Elastic constant C11, formation energy and lattice parameter a of crystals with the half-Heusler structure

Below, 7 crystals with the half-Heusler structure are listed together with their elastic constant C11, formation energy and lattice parameter a. All values were obtained from calculations with PET-OMat-S in UPET 0.3.1.

| crystal | C11 (GPa) | formation energy (eV/atom) | a (Å) |
|---|---|---|---|
| HfPdGe | 178.1 | -0.72 | 6.139 |
| PtSiC | 116.2 | 0.91 | 5.483 |
| TiPdGe | 181.4 | -0.62 | 5.959 |
| PtWSi | 153.3 | 0.28 | 5.939 |
| CeCuBi | 115.9 | -0.40 | 6.777 |
| ZrPdGe | 171.9 | -0.78 | 6.172 |
| VRuSi | 154.2 | -0.26 | 5.711 |

With 0.91 eV/atom, the formation energy of PtSiC is the highest in the table. That of ZrPdGe, -0.78 eV/atom, is the lowest. In most cases, the formation energy is lower where the lattice parameter a is larger.

One departure is seen for CeCuBi, whose lattice parameter a of 6.777 Å is larger than the 6.139 Å of HfPdGe, while its formation energy of -0.40 eV/atom is higher than the -0.72 eV/atom of HfPdGe. Along the series TiPdGe -0.62 eV/atom, ZrPdGe -0.78 eV/atom, HfPdGe -0.72 eV/atom, where only one element changes down a group, the formation energy rises at some steps and falls at others.